This table covers 8 films with (100) faces. The columns give work function, surface energy and density of states at the Fermi level, calculated with PBEsol using VASP.

```
crystal        crystal structure    film  work function (eV)  surface energy (J/m²)  DOS at the Fermi level (states/eV per atom)
AgSi4(100)                  Fmmm   4.9 Å               4.636                  0.446                                          0.2
NiPtSiGe(100)             Pmn2_1   7.1 Å               4.825                  1.702                                          0.4
NiSi(100)                   Pnma  12.7 Å               4.864                  2.433                                          0.4
Co2NiSi6(100)             I4/mmm   3.8 Å               4.808                  1.797                                          0.5
TiNbS4(100)                 Cmmm  12.5 Å               5.350                  0.481                                          0.5
CoNiB2(100)               Pmn2_1   8.9 Å               5.352                  3.139                                          0.6
Ti2N(100)               I4_1/amd  10.3 Å               3.333                  2.103                                          0.8
Ta5Nb(100)                  P2/m  11.3 Å               4.067                  2.907                                          1.1
```

- The highest density of states at the Fermi level belongs to Ta5Nb(100). The lowest belongs to AgSi4(100).
- As a tendency, a higher surface energy goes with a higher density of states at the Fermi level.
- NiSi(100) and Co2NiSi6(100) go against the tendency. The surface energy is higher for NiSi(100), at 2.433 J/m² against 1.797 J/m². Its density of states at the Fermi level is still lower, at 0.4 states/eV per atom against 0.5 states/eV per atom.
- Averaged over the 4 crystals that contain silicon, the density of states at the Fermi level is 0.4 states/eV per atom. The remaining crystals give 0.8 states/eV per atom.